### A table of elastic constant C12, Poisson's ratio and elastic constant C33 for crystals of space group I4/mmm that contain oxygen

What we had here were 13 crystals of space group I4/mmm that contain oxygen, and for each of them we calculated the elastic constant C12, Poisson's ratio and elastic constant C33 with MACE-MPA-0, using MACE.

| crystal | C12 (GPa) | Poisson's ratio | C33 (GPa) |
|---|---|---|---|
| La2YO2 | 9 | 0.2608 | 70 |
| K2SrSb2O7 | 36 | 0.1958 | 70 |
| Sr4Bi2O | 21 | 0.2358 | 77 |
| Sr4Sb2O | 20 | 0.2342 | 78 |
| Sr4As2O | 24 | 0.2512 | 82 |
| Gd2YO2 | 42 | 0.3048 | 90 |
| Sc2TeO2 | 80 | 0.3007 | 104 |
| Ba3In2O6 | 93 | 0.3194 | 136 |
| Ba3Ga2O6 | 101 | 0.3034 | 170 |
| Sr2WO4 | 76 | 0.3071 | 171 |
| Ce2CuO4 | 147 | 0.3255 | 211 |
| Sr3Rh2O7 | 81 | 0.3167 | 219 |
| La2CoO4 | 68 | 0.3153 | 248 |

Of all the crystals, Ce2CuO4 had the highest Poisson's ratio, 0.3255, and K2SrSb2O7 had the lowest Poisson's ratio, 0.1958. Crystals whose elastic constant C33 was higher usually had a Poisson's ratio that was higher as well, with some exceptions. Take Sr4Sb2O and La2YO2. Sr4Sb2O had a higher elastic constant C33 (78 GPa vs. 70 GPa) but a lower Poisson's ratio (0.2342 vs. 0.2608), which went against the trend. Likewise, when we put Sr2WO4 next to Ba3In2O6, Sr2WO4 had the higher elastic constant C33 at 171 GPa compared with 136 GPa, but for Poisson's ratio it was the other way round from what the trend suggested, with 0.3071 for Sr2WO4 being lower than 0.3194 for Ba3In2O6. Down the group, Sr4As2O 0.2512, Sr4Sb2O 0.2342, Sr4Bi2O 0.2358, the Poisson's ratio went up at some steps and down at others. Averaged over the 6 crystals that contain strontium, the Poisson's ratio came to 0.2568, and over the rest to 0.3043.